The table below lists the maximum shift of a host atom and defect formation energy of 10 point defects in crystals that contain oxygen. All values were calculated with PBE in the unnamed plane-wave code.

| crystal | crystal structure | defect | max. shift of a host atom (Å) | defect formation energy (eV) |
|---|---|---|---|---|
| Ti4Bi2O11 | C2/m | Ti interstitial, cell of 35 atoms | 2.33 | -0.019 |
| MnCO3 | R-3c | F interstitial, cell of 41 atoms | 1.43 | -0.787 |
| In2Ge2O7 | Fd-3m | O interstitial, cell of 45 atoms | 0.94 | 2.062 |
| Ca3ZnCu2O6 | P2/m | H interstitial, cell of 25 atoms | 0.85 | 0.063 |
| Mn5O8 | C2/m | Mn interstitial, cell of 27 atoms | 0.44 | 1.319 |
| KBa3Ru2O9 | P6_3/mmc | O vacancy (6-fold site), cell of 29 atoms | 0.37 | 2.489 |
| ScGaO3 | Cm | O vacancy (next to 1 Ga and 3 Sc), cell of 29 atoms | 0.25 | 5.512 |
| MgZnO2 | Cmmm | O vacancy (site 1 of 2), cell of 31 atoms | 0.20 | 4.736 |
| Zr2HfTiO8 | Pm | O vacancy (site 4 of 8), cell of 23 atoms | 0.14 | 4.417 |
| Zn5CoO6 | Cm | Co-on-Zn antisite (site 1 of 5), cell of 36 atoms | 0.02 | 1.651 |

Of all the crystals listed, the O vacancy in ScGaO3 has the highest defect formation energy, at 5.512 eV. The lowest value belongs to the F interstitial in MnCO3, at -0.787 eV. Crystals with a larger maximum shift of a host atom mostly have a lower defect formation energy, though this is a tendency and not a strict rule. The O vacancy in ScGaO3 and the Co-on-Zn antisite in Zn5CoO6 go against this trend. The O vacancy in ScGaO3 has the larger maximum shift of a host atom of the two (0.25 Å against 0.02 Å), yet its defect formation energy (5.512 eV) is higher than that of the Co-on-Zn antisite in Zn5CoO6 (1.651 eV).

The defects are neutral, and their energies are for atoms exchanged with the pure elements.